This table reports calculated minimum direct gap, electron affinity and ionisation energy for 8 films that contain tin. The calculations used PBE in CP2K 2026.2. The calculations used structures previously relaxed with r2SCAN.

```
crystal            crystal structure             film  minimum direct gap (eV)  electron affinity (eV)  ionisation energy (eV)
YAuSn(110)              half-Heusler            4.7 Å                     0.41                    3.48                   3.881
Si2Ge3Sn(100)                  I-4m2  8.1 Å, H-capped                     0.92                    3.48                   4.396
Ge2SnTe2Se(11-20)               P3m1            4.2 Å                     1.08                    3.98                   4.883
Si3Ge2Sn(11-20)                 P3m1  8.1 Å, H-capped                     1.22                    3.38                   4.598
GeSnO4(001)                   I4_1/a           10.7 Å                     1.40                    6.37                   7.727
SiSn(10-10)                 wurtzite  3.7 Å, H-capped                     1.54                    3.41                   4.951
SnO2(0001)                    P3_221            8.4 Å                     1.99                    5.37                   7.285
Si2GeSn(11-20)                  P3m1  6.2 Å, H-capped                     2.46                    2.83                   4.888
```

The minimum direct gap of Si2GeSn(11-20), 2.46 eV, is the largest minimum direct gap in the set. At the other end lies YAuSn(110), with 0.41 eV. The data show a tendency for the ionisation energy to be higher in crystals whose minimum direct gap is larger. Si2GeSn(11-20) and GeSnO4(001) depart from this tendency. Si2GeSn(11-20) has the larger minimum direct gap (2.46 eV against 1.40 eV), yet its ionisation energy (4.888 eV) is lower than that of GeSnO4(001) (7.727 eV).